For 11 crystals of space group Pnma, the net spin moments per atom were computed with PBEsol. The program used was VASP 6.6.1. The table summarises the results. Unlike the other columns, the mean atomic mass does not come from the calculations but from the formula of each crystal.

| crystal | net moment per atom (μB) | mean atomic mass (u) |
|---|---|---|
| LiFeNO4 | 0.57 | 20.1 |
| LiFePO4 | 0.57 | 22.5 |
| LiFeAsO4 | 0.57 | 28.8 |
| LiFeSbO4 | 0.60 | 35.5 |
| MnSeO3 | 1.00 | 36.4 |
| CaRuO3 | 0.22 | 37.8 |
| MnInO3 | 0.80 | 43.6 |
| Fe2NiB | 0.96 | 45.3 |
| Co2Si | 0.15 | 48.7 |
| GdScO3 | 1.40 | 50.0 |
| Co2Ge | 0.26 | 63.5 |

Of the crystals in the table, GdScO3 has the largest net spin moment per atom, 1.40 μB, and Co2Si has the smallest, 0.15 μB. For the crystals listed, net spin moment per atom and mean atomic mass appear to be unrelated.